Below are band gap and density for 12 crystals of space group I-4 that contain oxygen. Every value comes from PBE calculations done in Quantum ESPRESSO 7.5.

<table>
<tr><th>crystal</th><th>band gap (eV)</th><th>density (g/cm³)</th></tr>
<tr><td>AlAsO4</td><td>4.2</td><td>2.70</td></tr>
<tr><td>CrAsO4</td><td>0.0</td><td>3.01</td></tr>
<tr><td>SnO2</td><td>2.2</td><td>3.46</td></tr>
<tr><td>Ba2WMoO8</td><td>4.2</td><td>5.48</td></tr>
<tr><td>ScTi2TaO8</td><td>2.9</td><td>5.90</td></tr>
<tr><td>CrAgMoBiO8</td><td>1.4</td><td>6.07</td></tr>
<tr><td>SiGeSn2O8</td><td>1.3</td><td>6.18</td></tr>
<tr><td>AgMo2BiO8</td><td>2.1</td><td>6.33</td></tr>
<tr><td>TaMoSb2O8</td><td>0.0</td><td>6.82</td></tr>
<tr><td>LuV2BiO8</td><td>2.4</td><td>6.96</td></tr>
<tr><td>ZrHfGe2O8</td><td>3.9</td><td>7.03</td></tr>
<tr><td>NaInW2O8</td><td>2.0</td><td>7.03</td></tr>
</table>

Plotted against each other, band gap and density scatter without a clear trend in this set. These calculations do not show whether all of these crystals can be made. Some exist only on paper.